Calculated values of density of states near the Fermi level and defect formation energy across point defects in crystals that contain niobium

Below we give the density of states near the Fermi level and defect formation energy for 8 point defects in crystals that contain niobium, as calculated with PBE+D3(BJ) in VASP 6.6.1.

\begin{tabular}{lrrrr}
\hline
crystal & crystal structure & defect & DOS within 0.4 eV of the Fermi level (states/eV per atom) & defect formation energy (eV) \\
\hline
NbMoS4 & P-6m2 & Mo vacancy, cell of 23 atoms & 0.71 & 6.864 \\
TaNbW2S8 & Imm2 & W vacancy, cell of 23 atoms & 0.50 & 6.028 \\
NbWS4 & R3m & S-on-W antisite, cell of 24 atoms & 0.52 & 5.828 \\
NbWSe4 & Pmmn & Nb vacancy, cell of 23 atoms & 0.57 & 5.065 \\
NbW3Se4S4 & Pm & Se-on-W antisite (next to 2 S and 4 Se), cell of 24 atoms & 0.40 & 5.035 \\
Ta3NbSe8 & P-6m2 & Se vacancy (site 4 of 4), cell of 35 atoms & 0.51 & 2.847 \\
NbVSnS6 & Cm & S vacancy (next to 2 Nb and 1 Sn), cell of 26 atoms & 0.46 & 1.789 \\
NbSeS & P6\_3mc & Se-on-S antisite, cell of 24 atoms & 0.67 & 0.460 \\
\hline
\end{tabular}

The defect formation energy and the density of states near the Fermi level show no clear relation in this table. Averaged over the 4 crystals that contain tungsten, the density of states near the Fermi level is 0.50 states/eV per atom. The other crystals give a mean of 0.59 states/eV per atom. Defect energies refer to neutral defects, with atoms exchanged with the pure elements.